## Debye temperature and band gap of crystals of space group I4_1/amd that contain oxygen

The following table gives the Debye temperature and band gap of 11 crystals of space group I4_1/amd that contain oxygen, as calculated with r2SCAN in the unnamed code.

```
crystal  elastic Debye temperature (K)  band gap (eV)
HfO2                            339.29            5.0
TiO2                            595.19            2.5
TaAlO4                          577.84            4.3
ZrO2                            401.50            4.5
TaGaO4                          494.26            4.2
CaWO4                           319.21            4.9
ZnCr2O4                         582.58            2.4
MgCr2O4                         633.17            2.5
NbO2                            605.64            0.0
IrO2                            410.26            0.0
SrWO4                           267.80            5.1
```

The band gap and the Debye temperature tended to move in opposite directions: where the band gap was larger, the Debye temperature was usually lower. This did not hold for TiO2 and IrO2. The band gap of TiO2, 2.5 eV, exceeded that of IrO2, 0.0 eV, but the Debye temperature of TiO2 was higher, at 595.19 K against 410.26 K.